# Films with (110) faces that contain nickel: mean nearest-neighbour distance, work function and density of states near the Fermi level

For this exercise we computed the mean nearest-neighbour distance, work function and density of states near the Fermi level of 12 films with (110) faces that contain nickel with PBEsol, using VASP, and collected the results in the following table.

| crystal | crystal structure | film | mean nearest-neighbour distance (Å) | work function (eV) | DOS within 0.2 eV of the Fermi level (states/eV per atom) |
|---|---|---|---|---|---|
| CoNi3Si4(110) | Pmc2_1 | 8.5 Å | 2.23 | 4.71 | 0.4 |
| CoNiPdPt(110) | P4mm | 3.8 Å | 2.47 | 5.25 | 1.6 |
| MnCoNiPt(110) | Pmm2 | 8.5 Å | 2.46 | 5.01 | 1.1 |
| BeNi(110) | CsCl type | 11.0 Å | 2.22 | 5.27 | 0.4 |
| Al3In2Ni5(110) | – | 10 Å, In at the surface | 2.45 | 4.21 | 0.5 |
| Zn2GaInNi4(110) | – | 8 Å, In at the surface | 2.44 | 4.49 | 0.6 |
| InNi(110) | CsCl type | 8.8 Å | 2.63 | 4.55 | 0.6 |
| Zn2NiO3(110) | – | 9 Å, Ni at the surface | 2.01 | 5.45 | 0.3 |
| FeNi5(110) | Pmmm | 6.0 Å | 2.43 | 5.13 | 1.4 |
| Li2InNi(110) | F-43m | 10.8 Å | 2.57 | 3.86 | 0.5 |
| NiMo(110) | P4/mmm | 11.1 Å | 2.52 | 4.37 | 1.0 |
| La2Ni3(110) | Cmce | 4.4 Å | 2.53 | 2.61 | 1.0 |

The mean nearest-neighbour distance is largest for InNi(110), at 2.63 Å, and smallest for Zn2NiO3(110), at 2.01 Å. Crystals with a larger work function tend to have a smaller mean nearest-neighbour distance. Contrary to this tendency, CoNiPdPt(110) has a larger work function than CoNi3Si4(110) (5.25 eV against 4.71 eV), while its mean nearest-neighbour distance is larger (2.47 Å against 2.23 Å).